Each of the 7 crystals of space group C2/m in the table was calculated with PBEsol in VASP, and the table gives the resulting formation energy and degree of spin polarisation near the Fermi level.

```
crystal	formation energy (eV/atom)	degree of spin polarisation (%)
Mn2CoIr	-0.027	8.79
MnCuB8	0.128	2.74
FeNiRu2	0.149	4.78
MnFe2Co2	0.059	8.16
Ni3Pd	0.035	79.19
Zn4Fe3	0.055	34.12
TiFeBi2O6	-1.679	54.17
```

Of all the entries, FeNiRu2 reaches the highest formation energy and TiFeBi2O6 the lowest, with 0.149 eV/atom and −1.679 eV/atom respectively. As a rule, though not without exceptions, the degree of spin polarisation near the Fermi level is lower for crystals whose formation energy is higher. A departure from this pattern is seen for FeNiRu2 and MnCuB8. Their formation energies are 0.149 eV/atom and 0.128 eV/atom, so FeNiRu2 has the higher formation energy, but the degrees of spin polarisation near the Fermi level are 4.78 % and 2.74 %, so the degree of spin polarisation near the Fermi level of FeNiRu2 is higher.